This covers 15 films with (100) faces. For each one the table gives density of states near the Fermi level and work function, calculated with optB88-vdW in SIESTA. I didn't relax the structures with the method used here. They had been relaxed with PBE beforehand.

| crystal | crystal structure | film | DOS within 0.2 eV of the Fermi level (states/eV per atom) | work function (eV) |
|---|---|---|---|---|
| Ir2B3(100) | C2/m | 15.7 Å | 0.267 | 5.28 |
| LaRhGe3(100) | I4mm | 8.9 Å | 0.509 | 4.03 |
| TiAgPd2(100) | Pmmn | 9.2 Å | 0.679 | 4.69 |
| NbVO4(100) | Imm2 | 6.0 Å | 0.288 | 4.34 |
| WSi2(100) | I4/mmm | 4.8 Å | 0.867 | 4.92 |
| Ni2SiGe(100) | Pmn2_1 | 10.2 Å | 0.386 | 4.65 |
| ZrInCuBi(100) | P4/nmm | 8.4 Å | 0.614 | 3.94 |
| MoO2(100) | P4_2/mnm | 11.7 Å | 0.593 | 4.92 |
| Ti3VCN(100) | Imm2 | 8.1 Å | 0.744 | 3.25 |
| WMoSi4(100) | C2/m | 11.8 Å | 0.402 | 4.55 |
| InAg3(100) | C2/m | 15.1 Å | 0.298 | 4.27 |
| NiPdGe2(100) | Pmn2_1 | 14.3 Å | 0.420 | 4.57 |
| CoNiSi4(100) | C2/m | 12.4 Å | 0.270 | 4.98 |
| MoSiGe(100) | Cmmm | 4.6 Å | 0.653 | 4.45 |
| FeNi4(100) | C2/m | 10.8 Å | 1.337 | 4.77 |

I see no clear link between density of states near the Fermi level and work function in this table. For density of states near the Fermi level, FeNi4(100) is at the top with 1.337 states/eV per atom. Ir2B3(100) is at the bottom with 0.267 states/eV per atom.